The table below contains 9 point defects in crystals that contain phosphorus. For each of them it gives the maximum gap near the Fermi level, distance to the site's neighbours and change in volume per atom, which were calculated with PBEsol using VASP.

| crystal | crystal structure | defect | max. gap near the Fermi level (eV) | mean distance to neighbours (Å) | change in volume (%) |
|---|---|---|---|---|---|
| AlGaInP3 | P3m1 | Sn-doped, cell of 24 atoms | 1.12 | 2.524 | 0.42 |
| Ga2AsP | P-4m2 | 25% Si, +1% biaxial strain in the (001) plane | 0.84 | 2.319 | -3.14 |
| AlIn5P6 | P-4m2 | Zn-doped, cell of 48 atoms | 0.85 | 2.389 | -0.16 |
| GaP | zinc blende | 25% Ge | 0.69 | 2.415 | 3.57 |
| Al5GaAs2P4 | Cm | 12.5% C | 1.26 | 1.998 | -4.46 |
| AlBPN | R3m | C-doped, cell of 28 atoms | 0.57 | 1.586 | 0.84 |
| In4AsP3 | P-43m | Se-doped, cell of 32 atoms | 0.24 | 2.718 | 1.19 |
| Sr2PH | P3m1 | Ca-doped, cell of 36 atoms | 1.49 | 2.875 | -0.82 |
| Al3InSbP3 | Pmm2 | Sn-doped, cell of 32 atoms | 0.58 | 2.560 | 0.11 |

There is a tendency, with some exceptions, for the maximum gap near the Fermi level to be smaller in crystals where the change in volume per atom is larger. Not every pair follows the trend. Sn-doped AlGaInP3, whose change in volume per atom is larger than that of Ga2AsP with 25% Si (0.42 % versus -3.14 %), has a maximum gap near the Fermi level of 1.12 eV, which is larger than the 0.84 eV found for Ga2AsP with 25% Si. The maximum gap near the Fermi level ranges from 0.24 eV for Se-doped In4AsP3 to 1.49 eV for Ca-doped Sr2PH.